# Gap between filled and empty levels, maximum atomic spin moment and defect formation energy across point defects in crystals that contain manganese, computed values

The table below lists the gap between filled and empty levels, maximum atomic spin moment and defect formation energy of 6 point defects in crystals that contain manganese, all calculated with r2SCAN in VASP 6.6.1.

```
crystal     crystal structure                               defect  gap between filled and empty levels (eV)  max. spin moment of an atom (μB)  defect formation energy (eV)
ZrMnO3                    R3c    He interstitial, cell of 41 atoms                                      2.76                               4.5                           1.1
LiMn2InTe4              I-42m         Mn vacancy, cell of 31 atoms                                      0.00                               4.4                           2.7
MnO2                   P4_2nm         Mn vacancy, cell of 35 atoms                                      0.00                               2.7                           4.9
MnRh2O4                spinel  Rh-on-Mn antisite, cell of 28 atoms                                      0.79                               4.4                           3.9
BaMn2Sb2               I4/mmm         Sb vacancy, cell of 24 atoms                                      0.17                               4.2                           3.0
MnNiO3                    R-3     O interstitial, cell of 41 atoms                                      1.46                               2.7                           3.0
```

The Mn vacancy in MnO2 has the highest defect formation energy in the table, at 4.9 eV, and the He interstitial in ZrMnO3 has the lowest defect formation energy, at 1.1 eV. Most crystals with a higher defect formation energy show a smaller maximum atomic spin moment, but this holds as a tendency rather than a rule. Compare the Rh-on-Mn antisite in MnRh2O4 with the Sb vacancy in BaMn2Sb2. Although the Rh-on-Mn antisite in MnRh2O4 has a higher defect formation energy (3.9 eV versus 3.0 eV), its maximum atomic spin moment is larger (4.4 μB versus 4.2 μB). Each defect is neutral, and its energy is counted for atoms exchanged with the pure elements.